Calculated values of the Young's modulus and longitudinal speed of sound are given below for 13 crystals that contain platinum. They were obtained with MACE-MPA-0, using MACE.

```
crystal	structure	Young's modulus (GPa)	longitudinal speed of sound (km/s)
Hf2AlPt	Pmmm	132.3	3.964
CsRbPtCl6	F-43m	14.7	2.205
Ti2Pt2SiGe	Pmn2_1	212.4	5.338
Hf4AlGaPt2	Pmmm	129.0	3.868
Fe3Pd4Pt	P4/mmm	196.0	4.980
Co3Pt	Cu3Au type	294.2	5.423
CoPt2Rh	C2/m	271.1	4.908
PdPtTe2	P-3m1	51.3	3.569
ScPt5	P6/mmm	159.3	4.125
NiPd3Pt2Si3	Pm	137.2	4.724
Ni2PtRuSi2Ge2	P1	154.8	5.067
Mn2Fe2CoNiPt2	Pc	174.7	4.439
FePt3	Cu3Au type	263.3	4.623
```

The Young's modulus ranges from 14.7 GPa for CsRbPtCl6 to 294.2 GPa for Co3Pt. As a rule, though not without exceptions, the crystals with the higher Young's moduli are also those with the higher longitudinal speeds of sound. Comparison of FePt3 with Ni2PtRuSi2Ge2 shows a departure from this pattern. The Young's modulus of FePt3 is higher (263.3 GPa compared with 154.8 GPa), whereas its longitudinal speed of sound is lower (4.623 km/s compared with 5.067 km/s). Of the crystals listed, 3 contain cobalt. Their mean Young's modulus is 246.7 GPa, against 145.0 GPa for the others.